### Crystals of space group P-62m: formation energy and mean nearest-neighbour distance

The values of formation energy and mean nearest-neighbour distance shown here for 15 crystals of space group P-62m were obtained from calculations with PET-OMat-S, run in UPET 0.3.1.

| crystal | formation energy (eV/atom) | mean nearest-neighbour distance (Å) |
|---|---|---|
| CuPd2Rh3 | 0.0933 | 2.68 |
| CrGaP | −0.0552 | 2.43 |
| ZrRuBi | −0.0943 | 2.81 |
| Mo6As5P | −0.2922 | 2.52 |
| CrFeNi2P2 | −0.4897 | 2.25 |
| Zr6SiSnB | −0.5310 | 2.73 |
| Ni2Si | −0.5443 | 2.34 |
| Pd6Si2Ge | −0.6161 | 2.49 |
| ThCdIr | −0.6196 | 2.91 |
| MnCoP | −0.6353 | 2.27 |
| Hf5TiTe6 | −0.6605 | 2.87 |
| Ti3Co3SiGe2 | −0.6736 | 2.45 |
| ZrRuAs | −0.8438 | 2.63 |
| LaRhSn | −0.8922 | 2.93 |
| Zr3P2S3 | −1.1748 | 2.58 |

The mean nearest-neighbour distance ranges from 2.25 Å for CrFeNi2P2 to 2.93 Å for LaRhSn. Within this set, there is no evident tendency linking formation energy with mean nearest-neighbour distance.